Calculated values of maximum gap near the Fermi level, distance to the site's neighbours and change in volume per atom across point defects in crystals that contain germanium

Using r2SCAN+rVV10 as implemented in the unnamed code, we computed the maximum gap near the Fermi level, distance to the site's neighbours and change in volume per atom of 13 point defects in crystals that contain germanium. The table below summarizes these values.

| crystal | crystal structure | defect | max. gap near the Fermi level (eV) | mean distance to neighbours (Å) | change in volume (%) |
|---|---|---|---|---|---|
| Si5GeN8 | Pm | O-doped, cell of 42 atoms | 4.1 | 1.81 | 0.691 |
| GeO2 | rutile | 12.5% Pb | 1.8 | 2.08 | 6.026 |
| Si2Ge | P3m1 | B-doped, cell of 54 atoms | 0.7 | 2.09 | -1.678 |
| GeS | P2_1/m | 12.5% Pb | 0.7 | 2.84 | 3.461 |
| Ge4TeSeS2 | Pm | 25% N | 0.7 | 1.92 | -4.113 |
| CdGeP2 | I-42d | Ti-doped, cell of 32 atoms | 0.7 | 2.47 | -0.433 |
| GeSe | Pnma | 12.5% Pt | 0.6 | 2.43 | -3.007 |
| Si3Ge11 | Cm | Sb-doped, cell of 28 atoms | 0.6 | 2.63 | 1.956 |
| Si2Ge3Sn | Cm | Ga-doped, cell of 36 atoms | 0.4 | 2.46 | 0.222 |
| GeBi2Te4 | R3m | 6.25% As | 0.4 | 3.07 | -2.644 |
| GeSb2Se4 | R3m | Ga-doped, cell of 28 atoms | 0.4 | 2.39 | 1.047 |
| Ge4TeSe2S | Pm | Bi-doped, cell of 32 atoms | 0.3 | 2.80 | 0.265 |
| GeSb2Te4 | R3m | 25% Mg | 0.3 | 2.85 | 0.007 |

The distance to the site's neighbours ranges from 1.81 Å for O-doped Si5GeN8 up to 3.07 Å for GeBi2Te4 with 6.25% As. The distance to the site's neighbours and the maximum gap near the Fermi level largely run against each other, so a larger distance to the site's neighbours mostly comes with a smaller maximum gap near the Fermi level. An exception is GeS with 12.5% Pb: its distance to the site's neighbours is larger than that of Ga-doped GeSb2Se4 (2.84 Å against 2.39 Å), yet its maximum gap near the Fermi level is larger (0.7 eV against 0.4 eV).